Calculated net spin moment per atom and degree of spin polarisation near the Fermi level of crystals of space group I4/mmm that contain cobalt

A table of 16 crystals of space group I4/mmm that contain cobalt is given below, with the net spin moment per atom and degree of spin polarisation near the Fermi level of each. These quantities were computed with PBEsol, and FLEUR MaX-R8.1 was used for the calculations.

```
crystal    net moment per atom (μB)  degree of spin polarisation (%)
Fe4Co                          2.26                               25
Fe2CoPt                        1.77                               36
Fe4Co4N                        1.74                               53
Co                             1.73                               77
Fe4CoNi3                       1.64                               28
FeCo2Pd                        1.60                               69
Co4Pd                          1.40                               70
SmCo2Ge2                       1.17                               75
Co2Cu                          1.15                               79
CoNi3                          0.89                               75
HfCo2Pt2                       0.64                               48
VCo3                           0.50                               27
TlCo2S2                        0.31                               20
LaCo2P2                        0.17                               37
CoAgSn                         0.15                               44
Ti3Co2Cu2                      0.11                               32
```

If the degree of spin polarisation near the Fermi level and the net spin moment per atom of the crystals are compared, no clear pattern is found. The degree of spin polarisation near the Fermi level ranges from 20 % for TlCo2S2 to 79 % for Co2Cu.